Formation energy, mean nearest-neighbour distance and density of crystals of space group P2_1/c

The table below lists the formation energy, mean nearest-neighbour distance and density of 12 crystals of space group P2_1/c, as calculated with SevenNet-l3i5+D3(BJ) in SevenNet 0.13.0.

| crystal | formation energy (eV/atom) | mean nearest-neighbour distance (Å) | density (g/cm³) |
|---|---|---|---|
| S3Cl2 | -0.2088 | 2.11 | 2.426 |
| Se3Cl2 | -0.2308 | 2.33 | 4.117 |
| H8SeC9 | -0.0325 | 1.21 | 1.741 |
| ZrHfO4 | -3.4590 | 2.09 | 7.187 |
| GeSnO4 | -1.7037 | 1.93 | 6.459 |
| LiBeN | -0.9957 | 1.75 | 2.027 |
| Te3Cl2 | -0.3752 | 2.61 | 5.072 |
| SrSnO2 | -2.1172 | 2.22 | 5.775 |
| HfO2 | -3.6256 | 2.08 | 10.147 |
| LiZnN | -0.3095 | 1.94 | 4.401 |
| ZrO2 | -3.4099 | 2.11 | 5.703 |
| HfSnO4 | -2.6485 | 2.08 | 7.995 |

The density is highest for HfO2, with 10.147 g/cm³, and lowest for H8SeC9, with 1.741 g/cm³. A higher density is usually accompanied by a lower formation energy in this table. Not every pair follows the trend. Se3Cl2, whose density is higher than that of LiBeN (4.117 g/cm³ versus 2.027 g/cm³), has a formation energy of -0.2308 eV/atom, which is higher than the -0.9957 eV/atom found for LiBeN. A further counterexample is provided by GeSnO4 and ZrO2. Although the density of GeSnO4 is higher (6.459 g/cm³ against 5.703 g/cm³), its formation energy is higher, at -1.7037 eV/atom as opposed to -3.4099 eV/atom for ZrO2. Averaged over the 3 crystals that contain hafnium, the density is 8.443 g/cm³. For the remaining crystals the average is 4.191 g/cm³.